# Computed mean nearest-neighbour distance and surface energy for a set of films that contain palladium

Calculations with MEAM, carried out in LAMMPS, gave the mean nearest-neighbour distance and surface energy of 10 films that contain palladium shown in the table.

```
crystal       crystal structure    film  mean nearest-neighbour distance (Å)  surface energy (J/m²)
VPd3(100)                I4/mmm   5.7 Å                                 2.68                   2.18
FePd(11-20)                R-3m   6.8 Å                                 2.58                   2.03
Fe3Pd(111)           Cu3Au type   8.5 Å                                 2.57                   1.98
Ni3Pd2(001)                Immm  19.9 Å                                 2.53                   1.82
Ni2Pd(010)                 Immm   3.5 Å                                 2.49                   1.81
Cu5Pd(100)                 C2/m   6.3 Å                                 2.49                   1.02
Cu3Pd(311)           Cu3Au type   6.6 Å                                 2.49                   1.53
Ni4Pd(10-11)               R-3m   4.4 Å                                 2.46                   1.84
Ni5Pd(100)                 C2/m   7.5 Å                                 2.46                   1.89
Co5Pd(110)               P4/mmm   5.4 Å                                 2.45                   2.25
```

In this set of crystals, the surface energy varied without any apparent dependence on the mean nearest-neighbour distance. With 2.68 Å, VPd3(100) showed the largest mean nearest-neighbour distance of all entries. At the other end, the mean nearest-neighbour distance of Co5Pd(110) was 2.45 Å.